Table of minimum optical phonon frequency, band gap and lattice parameter a for crystals of space group Pmm2 that contain selenium

Calculated data: minimum optical phonon frequency, band gap and lattice parameter a of 15 crystals of space group Pmm2 that contain selenium. Method: PBEsol. Program: GPAW 26.7.0.

| crystal | min. optical phonon at Γ (cm⁻¹) | band gap (eV) | a (Å) |
|---|---|---|---|
| MgZnTeSe | 54.4 | 1.22 | 4.210 |
| ZrHfSeO3 | 50.6 | 0.98 | 3.459 |
| ZnCdSeS | 59.6 | 0.91 | 3.998 |
| RbYSeO | 39.9 | 0.75 | 3.759 |
| MgHgTeSe | 27.5 | 0.48 | 4.470 |
| BeCd2HgSe4 | 25.7 | 0.44 | 4.092 |
| Zn3HgTe2Se2 | 25.5 | 0.31 | 4.203 |
| Cd3HgSe2S2 | 26.3 | 0.27 | 4.221 |
| GeSnTeSe | 32.4 | 0.00 | 4.153 |
| Sn2SeS | −54.3 | 0.00 | 4.128 |
| Hg4TeSe3 | 18.5 | 0.00 | 4.414 |
| Ge2SeS | −82.9 | 0.00 | 3.829 |
| ZnHgTeSe | 32.5 | 0.00 | 4.269 |
| SnPbSeS | 32.8 | 0.00 | 4.176 |
| CdHgTeSe | 24.5 | 0.00 | 4.467 |

- There is a tendency here. Crystals with a larger band gap usually have a higher minimum optical phonon frequency.
- Compare BeCd2HgSe4 with SnPbSeS. BeCd2HgSe4 has the larger band gap (0.44 eV against 0.00 eV), but its minimum optical phonon frequency is lower (25.7 cm⁻¹ against 32.8 cm⁻¹).
- A further case runs against the trend. Zn3HgTe2Se2 has a larger band gap than ZnHgTeSe (0.31 eV and 0.00 eV). Even so, the minimum optical phonon frequency of Zn3HgTe2Se2 is lower than that of ZnHgTeSe (25.5 cm⁻¹ and 32.5 cm⁻¹).
- Crystals that contain tin number 3. On average their band gap is 0.00 eV. For the remaining crystals it is 0.45 eV.

Some frequencies below may be negative. These are imaginary frequencies, and they mean the structure is not stable in this form.